# Summary of computed shear modulus and mean nearest-neighbour distance for crystals of space group Amm2 that contain phosphorus

Calculations with PET-OMAD-S, carried out in UPET, gave the shear modulus and mean nearest-neighbour distance of 14 crystals of space group Amm2 that contain phosphorus shown in the table.

\begin{tabular}{lrr}
\hline
crystal & shear modulus (GPa) & mean nearest-neighbour distance (Å) \\
\hline
Al2Ga2P3N & 50.70 & 2.138 \\
Ta3W3B2P2 & 110.90 & 2.328 \\
Al4BiP3 & 31.61 & 2.412 \\
ZrHf3P3C & 87.68 & 2.440 \\
Ga2In2SbP3 & 29.70 & 2.458 \\
Al2In2SbP3 & 29.66 & 2.462 \\
Ga4Sb3P & 28.88 & 2.506 \\
Al2Ga2Sb3P & 28.65 & 2.519 \\
Al3GaSb3P & 28.28 & 2.524 \\
Al4Sb3P & 28.59 & 2.525 \\
Ta2AsP & 106.22 & 2.530 \\
AlIn3Sb2P2 & 23.98 & 2.559 \\
K5PS4Cl2 & 8.18 & 2.644 \\
K4Ag2AsP & 12.70 & 2.898 \\
\hline
\end{tabular}

- In most cases, a larger mean nearest-neighbour distance was accompanied by a lower shear modulus.
- For Ta2AsP and Al2In2SbP3, the relation was reversed: Ta2AsP had the larger mean nearest-neighbour distance (2.530 Å, compared with 2.462 Å), yet its shear modulus (106.22 GPa) was higher than that of Al2In2SbP3 (29.66 GPa).
- The 7 crystals that contain antimony had a mean shear modulus of 28.25 GPa, compared with 58.28 GPa for the remainder.
- Of the crystals in the table, Ta3W3B2P2 had the highest shear modulus (110.90 GPa) and K5PS4Cl2 the lowest shear modulus (8.18 GPa).
- For Al3GaSb3P and Ta2AsP, the mean nearest-neighbour distance was almost equal, 2.524 Å versus 2.530 Å, while the shear modulus was 28.28 GPa for Al3GaSb3P and 106.22 GPa for Ta2AsP.

The calculations say nothing about whether each of these crystals can be prepared. Some have only been proposed in theory.